This table covers 14 films that contain tantalum. Listed are surface energy, density of states near the Fermi level and mean nearest-neighbour distance, calculated at the PBE level with the unnamed plane-wave code.

<table>
<tr><th>crystal</th><th>crystal structure</th><th>film</th><th>surface energy (J/m²)</th><th>DOS within 0.2 eV of the Fermi level (states/eV per atom)</th><th>mean nearest-neighbour distance (Å)</th></tr>
<tr><td>TaNbCN(11-20)</td><td>R3m</td><td>9.5 Å</td><td>2.628</td><td>0.46</td><td>2.11</td></tr>
<tr><td>Ti3Ta3Cu2Ru4(10-10)</td><td>P-3m1</td><td>7.6 Å</td><td>2.329</td><td>0.86</td><td>2.56</td></tr>
<tr><td>TiTa3(110)</td><td>Fm-3m</td><td>9.3 Å</td><td>2.167</td><td>1.63</td><td>2.75</td></tr>
<tr><td>Ta2AsP(100)</td><td>Imm2</td><td>6.8 Å</td><td>2.337</td><td>0.46</td><td>2.50</td></tr>
<tr><td>Ta3CN2(010)</td><td>Amm2</td><td>18.4 Å</td><td>3.044</td><td>0.35</td><td>2.08</td></tr>
<tr><td>Sc2Ta2GaAs(110)</td><td>F222</td><td>6.8 Å</td><td>1.788</td><td>0.76</td><td>2.71</td></tr>
<tr><td>TaCo2(10-10)</td><td>P6_3/mmc</td><td>12.4 Å</td><td>2.765</td><td>1.42</td><td>2.46</td></tr>
<tr><td>TaVC2(10-10)</td><td>R-3m</td><td>3.6 Å</td><td>2.692</td><td>0.60</td><td>2.04</td></tr>
<tr><td>TiTa2NbC4(11-20)</td><td>R3m</td><td>4.7 Å</td><td>3.447</td><td>0.64</td><td>2.15</td></tr>
<tr><td>TaW2(10-10)</td><td>CdI2 type</td><td>3.9 Å</td><td>3.260</td><td>1.20</td><td>2.51</td></tr>
<tr><td>HfTa2Mo2C5(110)</td><td>C2/m</td><td>8.9 Å</td><td>2.876</td><td>0.42</td><td>2.07</td></tr>
<tr><td>TaSi2(0001)</td><td>P6_222</td><td>11.0 Å</td><td>2.369</td><td>0.73</td><td>2.59</td></tr>
<tr><td>TaNb2P3(11-20)</td><td>P-6m2</td><td>8.3 Å</td><td>2.381</td><td>0.52</td><td>2.49</td></tr>
<tr><td>TaNbN(100)</td><td>P4/nmm</td><td>7.9 Å</td><td>2.351</td><td>0.73</td><td>2.13</td></tr>
</table>

The table shows a tendency for mean nearest-neighbour distance to be larger where density of states near the Fermi level is higher. TaCo2(10-10) and TaSi2(0001) run against this tendency. TaCo2(10-10) has the higher density of states near the Fermi level, 1.42 states/eV per atom against 0.73 states/eV per atom, yet its mean nearest-neighbour distance is smaller: 2.46 Å against 2.59 Å. Mean nearest-neighbour distance is largest for TiTa3(110) (2.75 Å) and smallest for TaVC2(10-10) (2.04 Å).